# Films with (110) faces and their density of states near the Fermi level and work function

Each row of the table is one of 10 films with (110) faces. The columns give the density of states near the Fermi level and work function. These are results of r2SCAN+rVV10 calculations in VASP. These calculations start from structures relaxed with r2SCAN.

```
crystal       crystal structure    film  DOS within 0.2 eV of the Fermi level (states/eV per atom)  work function (eV)
WSi2(110)                I4/mmm   9.1 Å                                                      0.429               4.403
Ti2VN3(110)              I4/mmm   8.3 Å                                                      0.490               3.055
ScS(110)              rock salt   5.5 Å                                                      0.597               2.812
TiVCN(110)               P4/mmm   6.2 Å                                                      0.645               3.584
FeSi2(110)             fluorite   5.7 Å                                                      0.658               4.900
NbAlRu2(110)             P4/mmm   6.5 Å                                                      0.707               4.745
Cr2In(110)               I4/mmm   4.3 Å                                                      0.756               4.884
AlRu(110)             CsCl type  16.8 Å                                                      0.828               4.855
Ir(110)                     fcc   8.1 Å                                                      1.151               5.024
Ta(110)                     bcc  13.9 Å                                                      1.222               4.914
```

As a rule, a larger work function goes with a higher density of states near the Fermi level in this table. The tendency does not hold for WSi2(110) and ScS(110). The work function of WSi2(110) is 4.403 eV, that of ScS(110) is 2.812 eV. The density of states near the Fermi level of WSi2(110) is 0.429 states/eV per atom, that of ScS(110) is 0.597 states/eV per atom, so it is lower for WSi2(110). No crystal in the table has a work function above that of Ir(110), which is 5.024 eV. No crystal has one below that of ScS(110), which is 2.812 eV. Cr2In(110) (4.884 eV) and Ta(110) (4.914 eV) are close in work function. In density of states near the Fermi level they are far apart, at 0.756 states/eV per atom and 1.222 states/eV per atom.